## Computed mean nearest-neighbour distance, elastic constant C44, formation energy and density of states near the Fermi level of crystals that contain platinum

The following table gives calculated mean nearest-neighbour distance, elastic constant C44, formation energy and density of states near the Fermi level for 8 crystals that contain platinum. The calculations used LDA as implemented in VASP 6.6.1.

```
crystal         structure  mean nearest-neighbour distance (Å)  C44 (GPa)  formation energy (eV/atom)  DOS within 0.2 eV of the Fermi level (states/eV per atom)
Ni2PdPtSi2           P3m1                                 2.30      57.64                     −0.5375                                                       0.40
Al5Ni2Cu2Pt          P3m1                                 2.41      68.56                     −0.5195                                                       0.32
PtMoSi       half-Heusler                                 2.53      11.99                      0.0471                                                       1.21
Al2CoPt           Heusler                                 2.54     114.14                     −0.8062                                                       0.63
LiPt7               Fm-3m                                 2.73     122.27                     −0.2583                                                       1.13
Au2PdPt             P-6m2                                 2.77      31.25                      0.0090                                                       0.55
AuPt                 R-3m                                 2.79      34.87                      0.0273                                                       0.58
YPt2          cubic Laves                                 2.82     111.49                     −1.1290                                                       0.55
```

Of all entries, the highest elastic constant C44 belongs to LiPt7 (122.27 GPa) and the lowest elastic constant C44 to PtMoSi (11.99 GPa). Crystals with a higher formation energy generally have a lower elastic constant C44. Take LiPt7 and Ni2PdPtSi2. The formation energy of LiPt7 is higher, −0.2583 eV/atom against −0.5375 eV/atom, but its elastic constant C44, 122.27 GPa, is higher than that of Ni2PdPtSi2, 57.64 GPa.